### Point defects in crystals that contain tin: distance to the site's neighbours and change in volume per atom

I calculated the distance to the site's neighbours and change in volume per atom of 18 point defects in crystals that contain tin with r2SCAN, using VASP, and put the results in the table below.

| crystal | crystal structure | defect | mean distance to neighbours (Å) | change in volume (%) |
|---|---|---|---|---|
| SiGe3Sn4 | P3m1 | Ga-doped, cell of 32 atoms | 2.49 | -1.671 |
| TiSnS4 | I-4 | Al-doped, cell of 30 atoms | 2.25 | -1.343 |
| Si4Ge3Sn | Cm | Sb-doped, cell of 32 atoms | 2.61 | 0.153 |
| Si6Ge3Sn | Imm2 | As-doped, cell of 30 atoms | 2.46 | 0.223 |
| Si4Ge7Sn | P3m1 | Al-doped, cell of 36 atoms | 2.54 | 0.354 |
| Si3Sn | P3m1 | Bi-doped, cell of 36 atoms | 2.66 | 0.514 |
| Si5GeSn2 | R3m | Al-doped, cell of 32 atoms | 2.46 | 0.613 |
| SiGe5Sn2 | P3m1 | 25% Sb | 2.66 | 1.127 |
| Si3Sn2C | P3m1 | Bi-doped, cell of 24 atoms | 2.87 | 1.230 |
| SnPb3S4 | P4/mmm | 6.25% Bi | 3.09 | 1.299 |
| Sn4Se5S3 | Cm | Br-doped, cell of 24 atoms | 2.90 | 1.323 |
| Si7SnC8 | Cm | B-doped, cell of 32 atoms | 1.97 | 1.370 |
| TiSn3Se4S4 | Cm | Br-doped, cell of 24 atoms | 2.88 | 1.558 |
| AuSn | NiAs type | 25% Y | 2.92 | 1.877 |
| TiSn3SeS7 | Cm | Bi-doped, cell of 24 atoms | 2.72 | 1.990 |
| Nb2SnC | P6_3/mmc | Cl-doped, cell of 32 atoms | 2.39 | 2.252 |
| Hf3SnO8 | Immm | Bi-doped, cell of 24 atoms | 2.20 | 2.775 |
| GeSn3O8 | Immm | Cl-doped, cell of 24 atoms | 2.40 | 7.840 |

As far as I can tell, the distance to the site's neighbours doesn't follow the change in volume per atom here, in either direction. I get the largest change in volume per atom for Cl-doped GeSn3O8, 7.840 %, and the smallest change in volume per atom for Ga-doped SiGe3Sn4, -1.671 %.